For each of 15 point defects in crystals that contain tellurium, the workflow calculated the change in volume per atom and distance to the site's neighbours with PET-MAD-S 1.6+D3(BJ), using UPET 0.3.1. The results are collected in the following table.

| crystal | crystal structure | defect | change in volume (%) | mean distance to neighbours (Å) |
|---|---|---|---|---|
| SbTe | P-3m1 | 4.17% Bi | 0.378 | 2.987 |
| MgHgTe2 | I-42d | 25% Ag | -1.039 | 2.743 |
| Ga2TeSe | R3m | Bi-doped, −1% biaxial strain in the (0001) plane, cell of 28 atoms | 0.181 | 2.653 |
| CdHgTeS | R3m | P-doped, cell of 28 atoms | -0.407 | 2.471 |
| LiGaTe2 | R3m | 7.69% Hg | 1.069 | 2.825 |
| ZnCdTe2 | R3m | 25% Al | -1.512 | 2.672 |
| Sb2Te3 | R-3m | 16.7% As | -7.576 | 2.919 |
| Bi2Te2Se | P2/m | 12.5% I | 1.374 | 3.336 |
| Bi3SbTe6 | R3m | 5.56% As | -1.992 | 2.812 |
| MgCd2Te3 | Imm2 | Zn-doped, cell of 30 atoms | -1.092 | 2.649 |
| Zn3Cd3TeS5 | P3m1 | Ga-doped, cell of 36 atoms | 0.943 | 2.377 |
| VAg3Te4 | P-43m | As-doped, cell of 32 atoms | -1.647 | 2.476 |
| BiSb3Te2Se4 | Pm | Pb-doped, cell of 30 atoms | 0.361 | 2.967 |
| BiTe | P-3m1 | As-doped, cell of 36 atoms | -1.217 | 3.034 |
| Te | P3_221 | 11.1% Sb | -5.424 | 2.901 |

In this table, distance to the site's neighbours and change in volume per atom show no clear relation to each other.